Below are interlayer binding energy and band gap of 7 sheets that contain sulfur. All values come from r2SCAN+rVV10 calculations in VASP 6.6.1.

| crystal | form | binding energy of the two layers (J/m²) | band gap (eV) |
|---|---|---|---|
| NbS2 | turned 180°, S over a hollow | 0.367 | 0.000 |
| Ge2Sb2S5 | parallel, S over a deeper S | 0.291 | 0.635 |
| ScGe2SbS5 | turned 180°, S over a deeper S | 0.290 | 0.000 |
| SnTeS | parallel, Te over Te | 0.285 | 0.000 |
| WS2 | parallel, S over S | 0.221 | 1.753 |
| PtSeS | parallel, Se over S | 0.176 | 1.105 |
| ZrSeS | turned 180°, S over Se | 0.169 | 0.912 |

Crystals with a larger band gap mostly have a lower interlayer binding energy. One exception is Ge2Sb2S5 compared with SnTeS: its band gap is larger (0.635 eV against 0.000 eV), but its interlayer binding energy is higher (0.291 J/m² against 0.285 J/m²). The highest interlayer binding energy is found for NbS2 and the lowest interlayer binding energy for ZrSeS, at 0.367 J/m² and 0.169 J/m².